Results for crystals that contain oxygen: minimum optical phonon frequency, density, volume per atom and maximum zone-centre phonon frequency without LO shift

The minimum optical phonon frequency, density, volume per atom and maximum zone-centre phonon frequency without LO shift of 12 crystals that contain oxygen were obtained from MACE-MPA-0 calculations performed with MACE 0.3.16 and are collected in the table.

```json
[
  {"crystal": "Y3MgO", "structure": "Pm-3m", "min. optical phonon at Γ (cm⁻¹)": 113.31, "density (g/cm³)": 4.48, "volume per atom (Å³)": 22.75, "max. phonon at Γ, no LO shift (cm⁻¹)": 328},
  {"crystal": "NaGdO2", "structure": "I4_1/amd", "min. optical phonon at Γ (cm⁻¹)": 68.35, "density (g/cm³)": 6.04, "volume per atom (Å³)": 14.59, "max. phonon at Γ, no LO shift (cm⁻¹)": 390},
  {"crystal": "Sr3Ni2O5", "structure": "Immm", "min. optical phonon at Γ (cm⁻¹)": 66.04, "density (g/cm³)": 5.27, "volume per atom (Å³)": 14.50, "max. phonon at Γ, no LO shift (cm⁻¹)": 394},
  {"crystal": "Li8Te3O", "structure": "Pm-3m", "min. optical phonon at Γ (cm⁻¹)": -149.94, "density (g/cm³)": 3.30, "volume per atom (Å³)": 19.08, "max. phonon at Γ, no LO shift (cm⁻¹)": 444},
  {"crystal": "In4CdAs4O", "structure": "R3m", "min. optical phonon at Γ (cm⁻¹)": -45.94, "density (g/cm³)": 5.43, "volume per atom (Å³)": 27.15, "max. phonon at Γ, no LO shift (cm⁻¹)": 477},
  {"crystal": "Ba3Ti2SnO9", "structure": "P4/mmm", "min. optical phonon at Γ (cm⁻¹)": -259.47, "density (g/cm³)": 6.28, "volume per atom (Å³)": 13.59, "max. phonon at Γ, no LO shift (cm⁻¹)": 653},
  {"crystal": "Sr2ZrPbO6", "structure": "Pmm2", "min. optical phonon at Γ (cm⁻¹)": -36.52, "density (g/cm³)": 6.10, "volume per atom (Å³)": 15.51, "max. phonon at Γ, no LO shift (cm⁻¹)": 678},
  {"crystal": "Sr2HfPbO6", "structure": "I4/m", "min. optical phonon at Γ (cm⁻¹)": -100.28, "density (g/cm³)": 7.51, "volume per atom (Å³)": 14.52, "max. phonon at Γ, no LO shift (cm⁻¹)": 724},
  {"crystal": "Sr3Ti2PbO9", "structure": "P4/mmm", "min. optical phonon at Γ (cm⁻¹)": -216.54, "density (g/cm³)": 5.85, "volume per atom (Å³)": 13.44, "max. phonon at Γ, no LO shift (cm⁻¹)": 781},
  {"crystal": "Hf2SiSnO8", "structure": "Imm2", "min. optical phonon at Γ (cm⁻¹)": 78.95, "density (g/cm³)": 7.61, "volume per atom (Å³)": 11.49, "max. phonon at Γ, no LO shift (cm⁻¹)": 813},
  {"crystal": "Zr2HfSiO8", "structure": "Amm2", "min. optical phonon at Γ (cm⁻¹)": -60.74, "density (g/cm³)": 6.41, "volume per atom (Å³)": 11.17, "max. phonon at Γ, no LO shift (cm⁻¹)": 824},
  {"crystal": "SiSn2PbO8", "structure": "I-4m2", "min. optical phonon at Γ (cm⁻¹)": -100.60, "density (g/cm³)": 6.55, "volume per atom (Å³)": 12.69, "max. phonon at Γ, no LO shift (cm⁻¹)": 867}
]
```

Among the crystals listed, the density is highest for Hf2SiSnO8, at 7.61 g/cm³, and lowest for Li8Te3O, at 3.30 g/cm³. Crystals with a higher density tend to have a higher maximum zone-centre phonon frequency without LO shift as well.

Not every pair fits. For Ba3Ti2SnO9 the density is 6.28 g/cm³ and the maximum zone-centre phonon frequency without LO shift is 653 cm⁻¹. For Sr3Ti2PbO9 they are 5.85 g/cm³ and 781 cm⁻¹. The maximum zone-centre phonon frequency without LO shift of Ba3Ti2SnO9 is lower, although its density is higher. The 3 crystals that contain hafnium have a mean density of 7.18 g/cm³, while the mean for the others is 5.48 g/cm³. Imaginary phonon frequencies are represented in the table by negative numbers. When at least one is found, the structure cannot be regarded as stable in this form.